Calculated minimum direct gap, density and mean nearest-neighbour distance for crystals that contain thallium

For 7 crystals that contain thallium, minimum direct gap, density and mean nearest-neighbour distance were computed with TPSS, using VASP, and are collected below. Mean atomic mass comes from the chemical formula, not from the calculations.

| crystal | structure | minimum direct gap (eV) | mean atomic mass (u) | density (g/cm³) | mean nearest-neighbour distance (Å) |
|---|---|---|---|---|---|
| TlI | CsCl type | 2.094 | 166 | 7.27 | 3.663 |
| TlBr | CsCl type | 1.945 | 142 | 7.41 | 3.459 |
| TlGeI3 | cubic perovskite | 0.457 | 132 | 5.50 | 3.158 |
| Tl3AsSe3 | R3m | 0.571 | 132 | 7.43 | 2.756 |
| ScTlS2 | P6_3/mmc | 1.780 | 78 | 5.62 | 2.750 |
| Tl3AsS3 | R3m | 1.000 | 112 | 6.85 | 2.615 |
| Tl3AsO3 | R3m | 2.085 | 105 | 8.20 | 2.146 |

Looking down the mean nearest-neighbour distance column, the values run from 2.146 Å for Tl3AsO3 to 3.663 Å for TlI. As a rule, though with exceptions, the mean nearest-neighbour distance is larger in crystals whose mean atomic mass is higher. Compared with ScTlS2, Tl3AsS3 has a higher mean atomic mass, 112 u against 78 u, and nevertheless a smaller mean nearest-neighbour distance, 2.615 Å against 2.750 Å. As the varied element moves down its group (Tl3AsO3 2.146 Å, Tl3AsS3 2.615 Å, Tl3AsSe3 2.756 Å), the mean nearest-neighbour distance grows at each step.